The 14 crystals of space group Amm2 considered here were each calculated with PBE, using VASP 6.6.1, and their formation energy and mean nearest-neighbour distance are collected in the table.

```
crystal        formation energy (eV/atom)  mean nearest-neighbour distance (Å)
Si8GeSn6C                           0.266                               2.3706
Au8SbAs3                            0.132                               2.6998
Mg14SiSb                            0.007                               3.0898
InAg2                              -0.015                               2.9453
GaInAs2                            -0.278                               2.5448
HfCo2RhIr3As4                      -0.284                               2.4586
K8SbP5                             -0.377                               2.9406
La2Al4Ag3Pd3                       -0.606                               2.7383
Ta2WCN2                            -0.732                               2.0717
MoTeSeO9                           -0.811                               1.8601
Hf5TaN6                            -1.607                               2.2430
TaNbSbAsO10                        -1.892                               1.8356
Ba2NbFeO6                          -2.498                               2.1451
Ba2LaNbO6                          -2.947                               2.1586
```

With a formation energy of 0.266 eV/atom, Si8GeSn6C stands at the top of the set. Ba2LaNbO6 stands at the bottom, with -2.947 eV/atom. The data suggest a general tendency: where the formation energy is higher, the mean nearest-neighbour distance is usually larger too. One departure from the trend concerns Si8GeSn6C and K8SbP5. With 0.266 eV/atom against -0.377 eV/atom, Si8GeSn6C has the higher formation energy, but its mean nearest-neighbour distance (2.3706 Å) is smaller than that of K8SbP5 (2.9406 Å). Of the crystals in the table, 3 contain niobium. Their formation energy averages -2.446 eV/atom, against -0.391 eV/atom for the others.